Computed maximum zone-centre phonon frequency without LO shift and lattice parameter a of crystals of space group R3m that contain selenium

The table below lists maximum zone-centre phonon frequency without LO shift and lattice parameter a for 14 crystals of space group R3m that contain selenium, all calculated with optB88-vdW in CP2K 2026.2.

```
crystal    max. phonon at Γ, no LO shift (cm⁻¹)   a (Å)
ScZnAsSe                                 268.48  4.1899
ZnBiAsSe                                 217.71  4.1080
ZnCdTeSe                                 203.62  4.4006
GeSnTeSe                                 167.88  4.2905
Al2TeSe2                                 338.93  3.8151
AlTlSeS                                  353.25  3.7136
NbSe2                                    268.22  3.5005
ZnTlAsSe                                 209.99  4.3279
BiSbTe2Se                                162.14  4.3533
ZnInAsSe                                 221.95  4.2612
GaInSe2                                  256.03  3.9649
HgSnTeSe                                 113.37  4.3788
ZnCdSe2                                  200.69  4.2199
Ga2TeSe2                                 224.45  3.8421
```

The maximum zone-centre phonon frequency without LO shift and the lattice parameter a tend to move in opposite directions: where the maximum zone-centre phonon frequency without LO shift is higher, the lattice parameter a is mostly smaller. Look at ScZnAsSe and Ga2TeSe2 to see that the rule is not strict: ScZnAsSe has a higher maximum zone-centre phonon frequency without LO shift (268.48 cm⁻¹ against 224.45 cm⁻¹), but a larger lattice parameter a (4.1899 Å against 3.8421 Å). The highest maximum zone-centre phonon frequency without LO shift in the table belongs to AlTlSeS (353.25 cm⁻¹), the lowest to HgSnTeSe (113.37 cm⁻¹).